For 20 crystals that contain aluminium, the densities of states near the Fermi level were calculated with PBE, using FLEUR MaX-R8.1, and the results are collected in the following table. Structural relaxation was carried out beforehand, with LDA. The mean atomic mass is included for reference. It is derived from the formula, not from the calculations.

<table>
<tr><th>crystal</th><th>structure</th><th>DOS within 0.2 eV of the Fermi level (states/eV per atom)</th><th>mean atomic mass (u)</th></tr>
<tr><td>Ce3Al</td><td>Cu3Au type</td><td>3.03</td><td>111.84</td></tr>
<tr><td>Al2CoNi</td><td>P4/mmm</td><td>0.55</td><td>42.90</td></tr>
<tr><td>Al4CoNi2Ag</td><td>P4/mmm</td><td>0.50</td><td>49.01</td></tr>
<tr><td>AlCu6Ir</td><td>R-3m</td><td>0.50</td><td>75.06</td></tr>
<tr><td>Al6NiCu</td><td>P-6m2</td><td>0.50</td><td>35.52</td></tr>
<tr><td>Al4Ni2AgRu</td><td>P4/mmm</td><td>0.47</td><td>54.28</td></tr>
<tr><td>LiAlPbAs2</td><td>Pmmm</td><td>0.47</td><td>78.19</td></tr>
<tr><td>Al4Ni2AgRh</td><td>P4/mmm</td><td>0.43</td><td>54.51</td></tr>
<tr><td>Al2Co</td><td>Cmmm</td><td>0.42</td><td>37.63</td></tr>
<tr><td>Al5Co2</td><td>C2/m</td><td>0.41</td><td>36.11</td></tr>
<tr><td>La2AlGaAg4</td><td>R-3m</td><td>0.40</td><td>100.75</td></tr>
<tr><td>Al2Ru</td><td>antifluorite</td><td>0.40</td><td>51.68</td></tr>
<tr><td>Al5Ni2</td><td>R-3m</td><td>0.37</td><td>36.04</td></tr>
<tr><td>AlAuPbAs2</td><td>Pmmm</td><td>0.34</td><td>116.20</td></tr>
<tr><td>BaAl4</td><td>I4/mmm</td><td>0.27</td><td>49.05</td></tr>
<tr><td>Al3InC3</td><td>P-6m2</td><td>0.25</td><td>33.11</td></tr>
<tr><td>AlPtPb</td><td>Imma</td><td>0.25</td><td>143.09</td></tr>
<tr><td>Al4Ni2CuAg</td><td>P4/mmm</td><td>0.23</td><td>49.59</td></tr>
<tr><td>AlCu</td><td>C2/m</td><td>0.20</td><td>45.26</td></tr>
<tr><td>TaAl3</td><td>I4/mmm</td><td>0.15</td><td>65.47</td></tr>
</table>

Of the crystals listed, Ce3Al has the highest density of states near the Fermi level, 3.03 states/eV per atom, and TaAl3 the lowest, 0.15 states/eV per atom. The density of states near the Fermi level does not follow the mean atomic mass in any evident way here.